# Calculated minimum direct gap, maximum zone-centre phonon frequency without LO shift, minimum optical phonon frequency and volume per atom for crystals of three elements

Calculations with PBEsol in the unnamed code give the minimum direct gap, maximum zone-centre phonon frequency without LO shift, minimum optical phonon frequency and volume per atom of the 10 crystals of three elements shown in the table.

```json
[
  {"crystal": "PbSO3 (P2_1/m)", "minimum direct gap (eV)": 3.24, "max. phonon at Γ, no LO shift (cm⁻¹)": 914, "min. optical phonon at Γ (cm⁻¹)": 50.59, "volume per atom (Å³)": 14.494},
  {"crystal": "MgSiO3 (R3c)", "minimum direct gap (eV)": 5.50, "max. phonon at Γ, no LO shift (cm⁻¹)": 831, "min. optical phonon at Γ (cm⁻¹)": 268.42, "volume per atom (Å³)": 8.419},
  {"crystal": "TaNbO5 (Pm)", "minimum direct gap (eV)": 2.50, "max. phonon at Γ, no LO shift (cm⁻¹)": 829, "min. optical phonon at Γ (cm⁻¹)": -164.40, "volume per atom (Å³)": 13.753},
  {"crystal": "LuSbO4 (I4_1/a)", "minimum direct gap (eV)": 2.26, "max. phonon at Γ, no LO shift (cm⁻¹)": 711, "min. optical phonon at Γ (cm⁻¹)": 40.06, "volume per atom (Å³)": 11.966},
  {"crystal": "BaZrN2 (P4/nmm)", "minimum direct gap (eV)": 0.95, "max. phonon at Γ, no LO shift (cm⁻¹)": 703, "min. optical phonon at Γ (cm⁻¹)": 72.54, "volume per atom (Å³)": 17.794},
  {"crystal": "Ba2HfS4 (I4/mmm)", "minimum direct gap (eV)": 0.78, "max. phonon at Γ, no LO shift (cm⁻¹)": 372, "min. optical phonon at Γ (cm⁻¹)": 36.67, "volume per atom (Å³)": 26.637},
  {"crystal": "GaIn3P4 (Cm)", "minimum direct gap (eV)": 0.65, "max. phonon at Γ, no LO shift (cm⁻¹)": 352, "min. optical phonon at Γ (cm⁻¹)": 53.85, "volume per atom (Å³)": 23.993},
  {"crystal": "MgZn2Te3 (Imm2)", "minimum direct gap (eV)": 1.52, "max. phonon at Γ, no LO shift (cm⁻¹)": 260, "min. optical phonon at Γ (cm⁻¹)": 48.73, "volume per atom (Å³)": 29.663},
  {"crystal": "Zn4Te3Se (Pm)", "minimum direct gap (eV)": 0.81, "max. phonon at Γ, no LO shift (cm⁻¹)": 207, "min. optical phonon at Γ (cm⁻¹)": 40.65, "volume per atom (Å³)": 26.466},
  {"crystal": "Zn2CdTe3 (I-4m2)", "minimum direct gap (eV)": 0.95, "max. phonon at Γ, no LO shift (cm⁻¹)": 184, "min. optical phonon at Γ (cm⁻¹)": 39.57, "volume per atom (Å³)": 29.906}
]
```

A larger volume per atom mostly goes with a lower maximum zone-centre phonon frequency without LO shift in this table. Compare PbSO3 and LuSbO4: the volume per atom is 14.494 Å³ for PbSO3 and 11.966 Å³ for LuSbO4, so PbSO3 has the larger volume per atom. Its maximum zone-centre phonon frequency without LO shift, however, is higher: 914 cm⁻¹ against 711 cm⁻¹. Split the table into the 4 crystals that contain oxygen and the rest. The mean volume per atom is 12.158 Å³ for the first group and 25.743 Å³ for the second.

The table of phonon frequencies should be read with one convention in mind: a negative value marks an imaginary frequency. Where such a value occurs, the structure is not stable in this form.